For 7 crystals of space group R-3m that contain antimony, band gap, density and mean nearest-neighbour distance were calculated with rSCAN using VASP 6.6.1 and are tabulated below. The mean atomic mass column comes from the formula alone.

| crystal | band gap (eV) | mean atomic mass (u) | density (g/cm³) | mean nearest-neighbour distance (Å) |
|---|---|---|---|---|
| TlSbTe2 | 0.286 | 145.3 | 7.0 | 3.18 |
| Sb | 0.000 | 121.8 | 6.4 | 2.93 |
| AgSbTe2 | 0.000 | 121.2 | 7.1 | 3.03 |
| Ba2SbCl | 1.111 | 108.0 | 4.5 | 3.42 |
| GeSb2Te2Se2 | 0.000 | 104.2 | 6.4 | 2.89 |
| NaSbTe2 | 0.945 | 100.0 | 5.2 | 3.13 |
| LiSbTe2 | 0.960 | 96.0 | 5.5 | 3.05 |

A larger band gap tends to go with a larger mean nearest-neighbour distance, with some exceptions. LiSbTe2 is an exception: its band gap is larger than that of TlSbTe2 (0.960 eV against 0.286 eV), yet its mean nearest-neighbour distance is smaller (3.05 Å against 3.18 Å). Ba2SbCl has the largest mean nearest-neighbour distance (3.42 Å), GeSb2Te2Se2 the smallest mean nearest-neighbour distance (2.89 Å).